Below are the density of states near the Fermi level, bulk modulus and mean nearest-neighbour distance for 15 crystals of space group P6/mmm. All values were calculated with PBE using VASP 6.6.1.

```
crystal  DOS within 0.2 eV of the Fermi level (states/eV per atom)  bulk modulus (GPa)  mean nearest-neighbour distance (Å)
TlBi2                                                          0.5                40.2                                 3.36
BaLi2                                                          0.7                11.2                                 3.32
CdBi2                                                          0.6                43.6                                 3.28
Zr                                                             1.0                95.5                                 2.99
Hf                                                             0.9               108.8                                 2.95
Ag2Hg                                                          0.3                72.3                                 2.83
CaPd5                                                          0.9               115.6                                 2.75
CaCu5                                                          0.4                90.3                                 2.58
ScBe5                                                          0.3               109.2                                 2.26
ZrBe5                                                          0.3               126.8                                 2.25
HfBe5                                                          0.2               131.7                                 2.23
ZrB2                                                           0.1               239.0                                 2.07
HfB2                                                           0.1               253.3                                 2.05
NbB2                                                           0.3               288.2                                 2.02
RbC8                                                           0.2                95.6                                 1.64
```

A larger mean nearest-neighbour distance mostly goes with a lower bulk modulus in this table. The tendency does not hold for ZrBe5 and RbC8: ZrBe5 has the larger mean nearest-neighbour distance, 2.25 Å against 1.64 Å, but a higher bulk modulus, 126.8 GPa against 95.6 GPa. Another case to look at is Hf compared with CaCu5. Although Hf has the larger mean nearest-neighbour distance of the two, at 2.95 Å against 2.58 Å, its bulk modulus is higher: 108.8 GPa for Hf, 90.3 GPa for CaCu5. Averaged over the 3 crystals that contain boron, the bulk modulus is 260.2 GPa, compared with 86.7 GPa for the rest.